For 10 films with (010) faces, the minimum direct gap, electron affinity and ionisation energy were computed with r2SCAN using VASP, and the results are given in the table. The crystal structures were relaxed beforehand with PBE.

```
crystal,crystal structure,film,minimum direct gap (eV),electron affinity (eV),ionisation energy (eV)
AlH3(010),Pnnm,7.4 Å,3.55,3.797,7.34
BiSI(010),Pnma,8.3 Å,2.46,3.791,6.23
GaCuSeS(010),Cc,3.9 Å,2.33,3.559,5.82
AlGaInP3(010),Imm2,8.0 Å,1.90,4.083,5.62
Al4InAs2P3(010),Cm,8.0 Å,1.80,4.120,5.76
HfSn3O8(010),Cmmm,10.3 Å,1.57,5.908,7.47
Si2Ge(010),Imm2,"11.8 Å, H-capped",1.22,3.535,4.73
Pb2O3(010),P2_1/c,11.5 Å,1.14,4.164,5.26
Al3AsP2(010),Imm2,5.9 Å,0.87,5.086,5.55
GaIn5As6(010),Cm,19.4 Å,0.55,4.498,5.05
```

At 7.47 eV, HfSn3O8(010) has the highest ionisation energy in the table, and Si2Ge(010), at 4.73 eV, has the lowest. Across the table, the minimum direct gap is usually larger where the ionisation energy is higher. Compared with GaCuSeS(010), HfSn3O8(010) has a higher ionisation energy (7.47 eV versus 5.82 eV) but a smaller minimum direct gap (1.57 eV versus 2.33 eV), contrary to the general pattern. The comparison of Al3AsP2(010) with Si2Ge(010) also runs against the tendency. With an ionisation energy of 5.55 eV, compared with 4.73 eV for Si2Ge(010), Al3AsP2(010) has the higher ionisation energy of the two, but its minimum direct gap is smaller: 0.87 eV against 1.22 eV.